# Calculated elastic constant C12, elastic constant C33, mean nearest-neighbour distance and elastic constant C13 of crystals that contain tin

The table below lists the elastic constant C12, elastic constant C33, mean nearest-neighbour distance and elastic constant C13 of 17 crystals that contain tin, all calculated with PBE in GPAW.

| crystal | structure | C12 (GPa) | C33 (GPa) | mean nearest-neighbour distance (Å) | C13 (GPa) |
|---|---|---|---|---|---|
| SnPbTe2 | P4/mmm | 42 | 111.4 | 3.2387 | 4.05 |
| Tl2SnF6 | P-3m1 | 23 | 27.6 | 2.2231 | 15.84 |
| Cs2SnF6 | P-3m1 | 16 | 23.6 | 2.2783 | 11.15 |
| Si2Ge3Sn | P3m1 | 35 | 134.4 | 2.4827 | 27.18 |
| NaSnSb | P6_3mc | 14 | 23.6 | 3.0502 | 15.59 |
| SiSn | P-3m1 | 39 | 111.3 | 2.5661 | 32.57 |
| SnO2 | rutile | 144 | 383.6 | 2.0844 | 129.70 |
| GeSn | P3m1 | 30 | 92.5 | 2.6384 | 24.52 |
| Si7Sn | P-4m2 | 27 | 133.9 | 2.4106 | 51.64 |
| LaSnPb2 | P4/mmm | 41 | 67.6 | 3.4760 | 40.03 |
| SiGe3Sn2 | P3m1 | 31 | 110.8 | 2.5759 | 25.61 |
| GeSnS2 | R3m | 24 | 34.2 | 2.6799 | 24.66 |
| Si5SnC6 | P31m | 99 | 480.2 | 1.9184 | 54.94 |
| CdSnS3 | R-3 | 61 | 80.0 | 2.5691 | 34.22 |
| Si2Sn | P-3m1 | 36 | 137.9 | 2.4342 | 28.96 |
| BeSnAs2 | R3m | 32 | 124.6 | 2.4099 | 28.03 |
| Si5Sn | P31m | 42 | 177.3 | 2.4016 | 29.09 |

As for the elastic constant C12, the two ends of the range are marked by SnO2 with 144 GPa and by NaSnSb with 14 GPa. As a rule, though not without exceptions, the crystals whose elastic constant C33 is higher are also those whose elastic constant C12 is higher. Contrary to this tendency, Si7Sn has a higher elastic constant C33 than LaSnPb2 (133.9 GPa against 67.6 GPa), while its elastic constant C12 is lower (27 GPa against 41 GPa).